Here we have 6 films that contain tungsten. For each one the table gives the ionisation energy and band gap. These are calculated values, from r2SCAN runs in VASP 6.6.1. All structures had already been relaxed with PBE. The calculations here used those structures.

\begin{tabular}{lrrrr}
\hline
crystal & crystal structure & film & ionisation energy (eV) & band gap (eV) \\
\hline
WSiC2(11-20) & R3m & 6.2 Å & 4.74 & 0.164 \\
TiWO4(001) & P2\_1/c & 9.9 Å & 5.07 & 0.416 \\
Sr2MgWO6(100) & I4/m & 11.3 Å & 5.56 & 2.317 \\
Zr2WO6(010) & – & 8 Å, W at the surface & 5.87 & 1.896 \\
La2WO6(11-20) & R-3 & 12.8 Å & 6.03 & 3.289 \\
ZnWO4(001) & P2/c & 10.0 Å & 8.10 & 3.508 \\
\hline
\end{tabular}

Start with the extremes. ZnWO4(001) has the highest ionisation energy in the table, at 8.10 eV. WSiC2(11-20) has the lowest, at 4.74 eV. Now compare ionisation energy and band gap. Crystals with a higher ionisation energy mostly have a larger band gap as well. This is a tendency, not a strict rule. Not every pair follows the trend. For Zr2WO6(010) the ionisation energy is 5.87 eV and the band gap is 1.896 eV. For Sr2MgWO6(100) they are 5.56 eV and 2.317 eV. So Zr2WO6(010) has the higher ionisation energy, but its band gap is smaller.